Calculations with r2SCAN in GPAW 26.7.0 give the minimum direct gap, ionisation energy and electron affinity of the 11 films with (11-20) faces listed below.

| crystal | crystal structure | film | minimum direct gap (eV) | ionisation energy (eV) | electron affinity (eV) |
|---|---|---|---|---|---|
| Al2O3(11-20) | R3m | 6.0 Å | 4.89 | 6.92 | 2.056 |
| NaYS2(11-20) | R-3m | 3.9 Å | 3.58 | 5.85 | 2.266 |
| SiC(11-20) | wurtzite | 9.2 Å, H-capped | 3.26 | 5.26 | 1.998 |
| AlInO3(11-20) | R3c | 10.3 Å | 2.41 | 6.82 | 4.409 |
| Zn2CdSe3(11-20) | P3m1 | 6.1 Å | 2.18 | 5.93 | 3.754 |
| Al2InP3(11-20) | P3m1 | 8.0 Å | 1.90 | 5.83 | 4.070 |
| InAlSb2(11-20) | P3m1 | 8.9 Å | 1.66 | 5.14 | 3.835 |
| GaAs(11-20) | wurtzite | 6.1 Å | 1.65 | 5.60 | 4.433 |
| Ga2SbAs(11-20) | P3m1 | 8.4 Å | 1.52 | 5.19 | 3.834 |
| AlInSbP(11-20) | R3m | 10.8 Å | 1.15 | 5.24 | 4.133 |
| Rb2PdC2(11-20) | P-3m1 | 8.0 Å | 1.15 | 2.65 | 1.601 |

There is a tendency for the minimum direct gap to be larger in crystals whose ionisation energy is higher. Compare AlInO3(11-20) with NaYS2(11-20): a higher ionisation energy for AlInO3(11-20) (6.82 eV against 5.85 eV) comes with a smaller minimum direct gap (2.41 eV against 3.58 eV).

The ionisation energy hardly separates SiC(11-20) from AlInSbP(11-20) (5.26 eV against 5.24 eV). Their minimum direct gaps, 3.26 eV and 1.15 eV, differ clearly. The ionisation energy ranges from 2.65 eV for Rb2PdC2(11-20) to 6.92 eV for Al2O3(11-20).